We calculated the maximum atomic spin moment and work function of 15 films with (0001) faces with PBEsol in VASP 6.6.1, and the table summarizes the results.

| crystal | crystal structure | film | max. spin moment of an atom (μB) | work function (eV) |
|---|---|---|---|---|
| FeCo2(0001) | P-3m1 | 12.1 Å | 2.368 | 5.156 |
| Ni(0001) | hcp | 14.1 Å | 0.663 | 5.233 |
| Fe2Co3(0001) | – | 10 Å, Fe at the surface | 2.292 | 5.116 |
| CoIrRu(0001) | – | 13 Å, Co at the surface | 1.764 | 4.921 |
| Fe3Sn(0001) | – | 8 Å, Sn at the surface | 2.374 | 4.635 |
| MgNi4S6(0001) | R-3 | 5.3 Å | 0.489 | 4.849 |
| Ti20Al9Si6(0001) | – | 11 Å, Si at the surface | 0.550 | 4.231 |
| Li2Mn(0001) | – | 15 Å, Mn at the surface | 3.935 | 3.697 |
| TaVGe4(0001) | – | 9 Å, V at the surface | 1.471 | 4.486 |
| Zr3Ti2(0001) | – | 13 Å, Ti at the surface | 0.533 | 3.981 |
| Co(0001) | hcp | 4.0 Å | 1.661 | 5.138 |
| FeCoPt(0001) | – | 12 Å, Pt at the surface | 2.621 | 5.170 |
| Co2Ru(0001) | CdI2 type | 18.3 Å | 1.476 | 5.053 |
| Mn3Ni3Sn2(0001) | – | 8 Å, Ni at the surface | 2.611 | 4.676 |
| Sr3MnN3(0001) | P6_3/m | 10.4 Å | 1.167 | 2.598 |

In this table there is no clear relation between the maximum atomic spin moment and the work function. The maximum atomic spin moment ranges from 0.489 μB for MgNi4S6(0001) to 3.935 μB for Li2Mn(0001).